Table of density, volume per atom and formation energy for crystals that contain aluminium

For 7 crystals that contain aluminium, the density, volume per atom and formation energy were computed with PET-OMat-S using UPET 0.3.1, and the results are given in the table. The chemical formula fixes the mean atomic mass, so this quantity requires no calculation.

```json
[
  {"crystal": "Hf2Al3 (Fdd2)", "density (g/cm³)": 7.978, "volume per atom (Å³)": 18.23, "formation energy (eV/atom)": -0.4274, "mean atomic mass (u)": 87.6},
  {"crystal": "Al2Ga2Sb3As (Amm2)", "density (g/cm³)": 4.627, "volume per atom (Å³)": 28.42, "formation energy (eV/atom)": -0.1969, "mean atomic mass (u)": 79.2},
  {"crystal": "AlSbAs2 (Pmn2_1)", "density (g/cm³)": 4.183, "volume per atom (Å³)": 29.64, "formation energy (eV/atom)": -0.1470, "mean atomic mass (u)": 74.6},
  {"crystal": "Al6Sb3As2P (Pm)", "density (g/cm³)": 3.736, "volume per atom (Å³)": 26.23, "formation energy (eV/atom)": -0.2955, "mean atomic mass (u)": 59.0},
  {"crystal": "CrAlMo (I4mm)", "density (g/cm³)": 6.849, "volume per atom (Å³)": 14.14, "formation energy (eV/atom)": -0.1137, "mean atomic mass (u)": 58.3},
  {"crystal": "Al6Se7 (P2_1/m)", "density (g/cm³)": 4.206, "volume per atom (Å³)": 21.70, "formation energy (eV/atom)": -0.6251, "mean atomic mass (u)": 55.0},
  {"crystal": "Al2Ga2AsN3 (Fmm2)", "density (g/cm³)": 4.715, "volume per atom (Å³)": 13.66, "formation energy (eV/atom)": -0.5859, "mean atomic mass (u)": 38.8}
]
```

There is a general tendency for the volume per atom to be smaller when the density is higher. Against this tendency, the volume per atom of Hf2Al3 is larger than that of Al2Ga2AsN3, 18.23 Å³ as opposed to 13.66 Å³, even though Hf2Al3 has the higher density of the two (7.978 g/cm³ as opposed to 4.715 g/cm³). Despite occupying more volume per atom, Hf2Al3 is denser than Al2Ga2AsN3. Its mean atomic mass of 87.6 u, compared with 38.8 u for Al2Ga2AsN3, accounts for this, since density is mean atomic mass over volume per atom. A similar density, 4.627 g/cm³ for Al2Ga2Sb3As and 4.715 g/cm³ for Al2Ga2AsN3, does not imply a similar volume per atom here, since the values are 28.42 Å³ and 13.66 Å³. Of the crystals listed, AlSbAs2 has the largest volume per atom, at 29.64 Å³, and Al2Ga2AsN3 has the smallest, at 13.66 Å³. Averaged over the 3 crystals that contain antimony, the volume per atom is 28.10 Å³. The remaining crystals give a mean of 16.93 Å³.

From calculations alone, it cannot be told whether all of these crystals can be made, and a number of them exist only on paper.